This entry covers 13 crystals that contain lanthanum. Their Young's modulus and elastic constant C13 were calculated with PET-OMat-S, using UPET 0.3.1.

```json
[
  {"crystal": "La4TiAs4C (P-6m2)", "Young's modulus (GPa)": 30.54, "C13 (GPa)": 18.3},
  {"crystal": "LaYRh6Sn4 (P6/mmm)", "Young's modulus (GPa)": 159.37, "C13 (GPa)": 92.0},
  {"crystal": "La6AlSb (P4/mmm)", "Young's modulus (GPa)": 55.31, "C13 (GPa)": 32.7},
  {"crystal": "LaY (R-3m)", "Young's modulus (GPa)": 50.89, "C13 (GPa)": 11.5},
  {"crystal": "La2Ge (P6_3/mmc)", "Young's modulus (GPa)": 48.49, "C13 (GPa)": 29.9},
  {"crystal": "LaMnCrGe2 (I-4m2)", "Young's modulus (GPa)": 128.42, "C13 (GPa)": 55.3},
  {"crystal": "LaCeB8C4 (I4/mmm)", "Young's modulus (GPa)": 246.09, "C13 (GPa)": 83.9},
  {"crystal": "La2TiRuO6 (R-3)", "Young's modulus (GPa)": 163.82, "C13 (GPa)": 129.1},
  {"crystal": "La2Mg17 (R-3m)", "Young's modulus (GPa)": 60.15, "C13 (GPa)": 18.0},
  {"crystal": "NaLaVO4 (I4mm)", "Young's modulus (GPa)": 140.90, "C13 (GPa)": 102.5},
  {"crystal": "La2GaIn (P4/mmm)", "Young's modulus (GPa)": 51.83, "C13 (GPa)": 43.2},
  {"crystal": "La2Al3Ga3Pd4 (P6/mmm)", "Young's modulus (GPa)": 124.75, "C13 (GPa)": 71.0},
  {"crystal": "KLaSn2Se6 (P4/mmm)", "Young's modulus (GPa)": 21.57, "C13 (GPa)": 28.6}
]
```

A higher elastic constant C13 usually goes with a higher Young's modulus here. This is a tendency, not a strict rule. La2Ge has a higher elastic constant C13 than La2Mg17, at 29.9 GPa against 18.0 GPa. Yet its Young's modulus is lower, at 48.49 GPa against 60.15 GPa. Of all entries, LaCeB8C4 shows the highest Young's modulus (246.09 GPa). The lowest Young's modulus belongs to KLaSn2Se6 (21.57 GPa). These results do not settle whether each crystal can be made. Some are purely theoretical.